Computed minimum direct gaps for crystals with the rock-salt structure

For 9 crystals with the rock-salt structure, I ran PBE+SOC calculations in FLEUR and collected the minimum direct gaps in the table below. These runs start from structures that had already been relaxed with PBEsol. The mean atomic mass is given by the composition, so it does not come out of the calculations.

```
crystal	mean atomic mass (u)	minimum direct gap (eV)
TlI	165.6	1.655
TlBr	142.1	1.838
TlCl	119.9	2.134
CsBr	106.4	4.301
RbBr	82.7	4.211
SrS	59.8	2.853
KBr	59.5	4.331
GaN	41.9	2.775
AlN	20.5	5.659
```

The extremes of the minimum direct gap are AlN at 5.659 eV and TlI at 1.655 eV. There is a tendency for the minimum direct gap to be smaller where the mean atomic mass is higher. The trend breaks for CsBr and GaN. Although CsBr has the higher mean atomic mass of the two (106.4 u and 41.9 u), its minimum direct gap is larger, at 4.301 eV against 2.775 eV.